The values of formation energy, lattice parameter a and density below were calculated, not measured. They cover 6 crystals of space group Fd-3m and were obtained with MS2 in VASP 6.6.1. Unlike the other columns, the mean atomic mass follows from the formula and was not calculated.

```
crystal	formation energy (eV/atom)	a (Å)	density (g/cm³)	mean atomic mass (u)
AuPb4	0.26	10.780	10.9	205.2
Si3Sb4	0.47	11.248	5.3	81.6
Si3As4	0.18	10.279	4.7	54.8
Si3P4	0.00	9.786	3.0	29.7
MgAl	0.04	8.484	2.2	25.6
Si3N4	-1.06	7.724	4.0	20.0
```

For the density, MgAl marks the low end of the table and AuPb4 the high end. The density and the mean atomic mass tend to rise together.

Si3N4 and Si3P4 go against the tendency. The density is higher for Si3N4, at 4.0 g/cm³ against 3.0 g/cm³. Its mean atomic mass is still lower, at 20.0 u against 29.7 u. The lower density of Si3P4 compared with Si3N4 comes from volume. The volume per atom is 16.737 Å³ for Si3P4 and 8.230 Å³ for Si3N4. This more than makes up for the heavier atoms of Si3P4.